Table: mean nearest-neighbour distance and surface energy for films with (100) faces

Here we collect 8 films with (100) faces and their mean nearest-neighbour distance and surface energy. Every value was calculated with EAM, using LAMMPS 22 Jul 2025.

```
crystal      crystal structure    film  mean nearest-neighbour distance (Å)  surface energy (J/m²)
Ta2W(100)                 Fmmm   9.7 Å                                 2.75                   2.52
PdPt(100)               P4/nmm   4.1 Å                                 2.63                   2.22
CoNiPt(100)             P4/nmm   5.3 Å                                 2.45                   2.59
NiPd(100)                 Pmmn   6.7 Å                                 2.53                   1.81
Al4Cu3(100)               C2/m   8.8 Å                                 2.55                   1.22
Ta8Pd(100)              I4/mmm  19.3 Å                                 2.81                   2.54
Fe2Co5(100)               C2/m   3.9 Å                                 2.43                   2.21
TaNi3(100)                Pmmn   8.4 Å                                 2.48                   2.09
```

Of all crystals in the table, CoNiPt(100) has the highest surface energy (2.59 J/m²) and Al4Cu3(100) the lowest surface energy (1.22 J/m²). In this table the mean nearest-neighbour distance and the surface energy do not seem to be related in any clear way.